## Crystals of three elements and their effective electron mass and band gap

The table below covers 10 crystals of three elements. The effective electron mass and band gap in it were calculated with r2SCAN, using the unnamed code. Before these calculations, the crystal structures had already been relaxed with PBE. The mean atomic mass column is just worked out from the formula of each crystal.

```
crystal          mean atomic mass (u)  electron mass (mₑ)  band gap (eV)
ZnCd4Te5 (Imm2)                 115.3                0.09            1.1
Zr3HfO8 (C222)                   48.3                0.67            4.5
Si2PbN4 (Cc)                     45.6                0.25            1.0
Sc7InN8 (C2/m)                   33.8                0.35            0.7
HfSi5N8 (I-4)                    30.8                0.45            3.9
ZrWO5 (I4mm)                     50.7                0.48            1.8
Si6GeC7 (R3m)                    23.2                0.41            2.0
CuAg3Cl4 (R-3m)                  66.1                0.29            0.4
ZnSiO3 (Cm)                      28.3                0.35            1.3
Ga2CdTe4 (I-4)                  108.9                0.14            1.5
```

Now compare effective electron mass with band gap: crystals with a larger effective electron mass mostly have a larger band gap too. Not every crystal fits, though. Sc7InN8 has an effective electron mass of 0.35 mₑ against 0.14 mₑ for Ga2CdTe4, but its band gap, at 0.7 eV, is smaller than the 1.5 eV of Ga2CdTe4. There is another exception in CuAg3Cl4 and ZnCd4Te5. Of the two, CuAg3Cl4 has the larger effective electron mass, 0.29 mₑ against 0.09 mₑ, yet its band gap is smaller than that of ZnCd4Te5: 0.4 eV compared with 1.1 eV. For band gap, the two ends are Zr3HfO8 at 4.5 eV and CuAg3Cl4 at 0.4 eV.